**Table of Fermi velocity and density of states near the Fermi level for crystals that contain copper**

Here are 9 crystals that contain copper with their Fermi velocity and density of states near the Fermi level. The values were calculated with LDA, using GPAW 26.7.0. Before these calculations, the structures were relaxed with r2SCAN, which is a different method from the one used for the values here. The mean atomic mass is not a result of the calculations. It follows directly from the formula.

```
crystal     structure  mean Fermi velocity (×10⁵ m/s)  mean atomic mass (u)  DOS within 0.2 eV of the Fermi level (states/eV per atom)
CuIrWMo          Pmm2                             4.1                133.89                                                        0.7
Ba3Cu            Cmmm                             2.2                118.88                                                        1.3
CuRu3            Pmm2                             2.8                 91.69                                                        1.2
Zr2Cu          I4/mmm                             3.9                 82.00                                                        0.7
Al2CuIr          P4mm                             4.2                 77.43                                                        0.4
ScCuSn   half-Heusler                             4.0                 75.74                                                        0.2
TiCu           P4/nmm                             3.9                 55.71                                                        0.6
Al2CuRh          P4mm                             4.9                 55.10                                                        0.4
AlCu3           Fm-3m                            11.9                 54.41                                                        0.3
```

The Fermi velocity is highest for AlCu3 (11.9 ×10⁵ m/s) and lowest for Ba3Cu (2.2 ×10⁵ m/s). There is a tendency for a higher Fermi velocity to go with a lower density of states near the Fermi level. It is a tendency, not a strict rule. Compare Al2CuRh with ScCuSn: the Fermi velocity is 4.9 ×10⁵ m/s for Al2CuRh and 4.0 ×10⁵ m/s for ScCuSn, so Al2CuRh has the higher Fermi velocity. Even so, its density of states near the Fermi level of 0.4 states/eV per atom is higher than the 0.2 states/eV per atom of ScCuSn. Among the 3 crystals that contain aluminium, the Fermi velocity averages 7.0 ×10⁵ m/s, while the other crystals average 3.5 ×10⁵ m/s.